## Calculated maximum gap near the Fermi level, change in volume per atom and distance to the site's neighbours of point defects in crystals that contain silver

Below are calculated values of the maximum gap near the Fermi level, change in volume per atom and distance to the site's neighbours for 13 point defects in crystals that contain silver. The method is PBE, and the program is GPAW.

| crystal | crystal structure | defect | max. gap near the Fermi level (eV) | change in volume (%) | mean distance to neighbours (Å) |
|---|---|---|---|---|---|
| NaAgBrCl | R3m | 14.3% Pb | 2.4 | 5.185 | 2.992 |
| Li4AgCl5 | R-3m | Hg-doped, cell of 30 atoms | 1.9 | 3.847 | 2.997 |
| AlAgTe2 | I-42d | 25% Hg | 0.5 | 3.438 | 2.981 |
| K2AgAs | Cmcm | 12.5% Sn | 0.6 | 2.327 | 2.704 |
| AgBS2 | I-42d | 12.5% Pb | 1.3 | 2.217 | 2.761 |
| NaLi2AgS2 | P-4m2 | Zn-doped, cell of 24 atoms | 0.4 | 1.490 | 2.698 |
| Na4AgCl5 | Immm | Se-doped, cell of 30 atoms | 2.3 | 1.360 | 2.881 |
| NaAgCl2 | P2/m | Se-doped, cell of 24 atoms | 1.5 | 1.158 | 2.763 |
| Ag3BO3 | R-3c | Hg-doped, cell of 28 atoms | 0.8 | 1.143 | 2.450 |
| AgGaS2 | I-42d | Ge-doped, cell of 32 atoms | 0.5 | 1.024 | 2.420 |
| YAgF4 | R-3m | Pb-doped, cell of 24 atoms | 3.0 | -0.349 | 2.517 |
| Cu5AgI6 | Pm | 16.7% Te | 0.9 | -1.538 | 2.565 |
| AgCl | R-3m | 25% S, −3% biaxial strain in the (111) plane | 0.4 | -4.488 | 2.745 |

At the top of the range in distance to the site's neighbours stands Hg-doped Li4AgCl5, with 2.997 Å. At the bottom stands Ge-doped AgGaS2, with 2.420 Å. The distance to the site's neighbours and the change in volume per atom tend to rise together. Where the distance to the site's neighbours is larger, the change in volume per atom is mostly larger too. The tendency fails for AgCl with 25% S and Hg-doped Ag3BO3. Of the two, AgCl with 25% S has the larger distance to the site's neighbours, with 2.745 Å against 2.450 Å. But the change in volume per atom of AgCl with 25% S is smaller: -4.488 % against 1.143 %. Se-doped Na4AgCl5 and K2AgAs with 12.5% Sn also depart from the trend. With 2.881 Å, Se-doped Na4AgCl5 has a larger distance to the site's neighbours than K2AgAs with 12.5% Sn, which has 2.704 Å. The change in volume per atom of Se-doped Na4AgCl5 (1.360 %) is still smaller than the change in volume per atom of K2AgAs with 12.5% Sn (2.327 %). The 5 crystals that contain chlorine have a mean distance to the site's neighbours of 2.876 Å. For the others, the mean is 2.637 Å. AgBS2 with 12.5% Pb and AgCl with 25% S are close in distance to the site's neighbours (2.761 Å, 2.745 Å). They differ clearly in change in volume per atom (2.217 %, -4.488 %).